For 9 point defects in crystals that contain iron, I calculated the distance to the site's neighbours and change in volume per atom with MACE-MPA-0 in MACE, and the results are in the table below.

| crystal | crystal structure | defect | mean distance to neighbours (Å) | change in volume (%) |
|---|---|---|---|---|
| HfZnFe2O6 | R3 | N-doped, cell of 40 atoms | 2.0902 | -0.121 |
| Fe | hcp | Al-doped, cell of 36 atoms | 2.5026 | 4.089 |
| FeCo4Ni | P3m1 | 6.25% Ga, +1% biaxial strain in the (0001) plane | 2.5075 | 0.513 |
| FeSi | P2_13 | 6.25% P | 2.5221 | -0.822 |
| Fe3Ni13 | P-6m2 | Pd-doped, cell of 48 atoms | 2.5614 | 1.033 |
| FeCo3Ni3Pt | Pmm2 | 16.7% Ir | 2.5949 | 2.276 |
| Fe2CoNi | P4/mmm | 12.5% Cu | 2.6532 | 0.252 |
| Fe3Ni3Pt2 | P-4m2 | 8.33% Ga | 2.6540 | 0.421 |
| KFeTe2 | C2/c | Cd-doped, +3% biaxial strain in the (010) plane, cell of 32 atoms | 2.8429 | 0.741 |

Of all the crystals here, Cd-doped KFeTe2 has the largest distance to the site's neighbours (2.8429 Å) and N-doped HfZnFe2O6 the smallest (2.0902 Å). No clear link shows up between the distance to the site's neighbours and the change in volume per atom in this set.